The table below lists the density, Young's modulus, transverse speed of sound and elastic constant C12 of 9 crystals of space group R-3m, all calculated with SevenNet-l3i5 in SevenNet.

```
crystal     density (g/cm³)  Young's modulus (GPa)  transverse speed of sound (km/s)  C12 (GPa)
ZrNbO4                 6.21                  188.4                             3.325        187
ZrHf                   9.75                   64.9                             1.546         87
MgGeN2                 5.30                  225.6                             4.065        148
LiInTe2                5.62                   33.7                             1.508         24
Al2Co3Cu3              7.42                  111.6                             2.328        146
Nb3N2                  8.02                  179.2                             2.880        117
LiAlTe2                4.82                   45.6                             1.916         26
Mg3Zn4CdO8             5.69                  148.2                             3.110        126
MnNiTe2                7.74                   78.1                             1.921         86
```

A higher elastic constant C12 mostly comes with a higher Young's modulus. Al2Co3Cu3 and Nb3N2 go against this trend. Al2Co3Cu3 has the higher elastic constant C12 (146 GPa against 117 GPa), yet its Young's modulus is lower, at 111.6 GPa against 179.2 GPa. The 3 crystals that contain tellurium have a mean elastic constant C12 of 45 GPa, compared with 135 GPa for the rest.